## Crystals that contain gallium: band gap, mean nearest-neighbour distance and minimum optical phonon frequency

The following table gives the band gap, mean nearest-neighbour distance and minimum optical phonon frequency of 8 crystals that contain gallium, as calculated with r2SCAN in VASP.

| crystal | structure | band gap (eV) | mean nearest-neighbour distance (Å) | min. optical phonon at Γ (cm⁻¹) |
|---|---|---|---|---|
| GaSbN2 | R-3m | 0.0 | 2.25 | -245.61 |
| AlGaBi2 | P3m1 | 0.0 | 2.76 | 27.59 |
| Ga3SbAs2 | P3m1 | 0.0 | 2.49 | 48.54 |
| GaSiP | R3m | 1.3 | 2.33 | 74.18 |
| GaIn2N3 | P-3m1 | 0.9 | 2.24 | 81.10 |
| SrAlGa | P-6m2 | 0.0 | 2.85 | 94.99 |
| NbGaO4 | P2/c | 3.6 | 1.92 | 134.79 |
| GaAl3N4 | P3m1 | 3.9 | 1.90 | 138.70 |

In most cases, a larger mean nearest-neighbour distance was accompanied by a smaller band gap. An exception to this tendency was GaSiP: its mean nearest-neighbour distance was larger than that of GaSbN2 (2.33 Å against 2.25 Å), yet its band gap was larger (1.3 eV against 0.0 eV). Negative entries in the phonon frequency table represented imaginary frequencies. Their presence showed that the structure was unstable in this form.